We calculate the mean nearest-neighbour distance and density of 9 crystals of space group P6_3/mmc with AM05, running SIESTA 5.4.2, and collect the results in this table.

| crystal | mean nearest-neighbour distance (Å) | density (g/cm³) |
|---|---|---|
| CaCuSb | 2.794 | 5.5 |
| Mg2PtSn | 2.713 | 7.7 |
| CaCuAs | 2.639 | 5.0 |
| CaCuP | 2.551 | 4.1 |
| NaBeAs | 2.501 | 3.2 |
| Ti2S | 2.443 | 4.5 |
| YN | 2.310 | 5.1 |
| YCuO2 | 1.933 | 5.0 |
| WN2 | 1.635 | 12.4 |

The density varies without any clear dependence on the mean nearest-neighbour distance. The mean nearest-neighbour distance rises steadily as one element moves down its group: CaCuP 2.551 Å, CaCuAs 2.639 Å, CaCuSb 2.794 Å.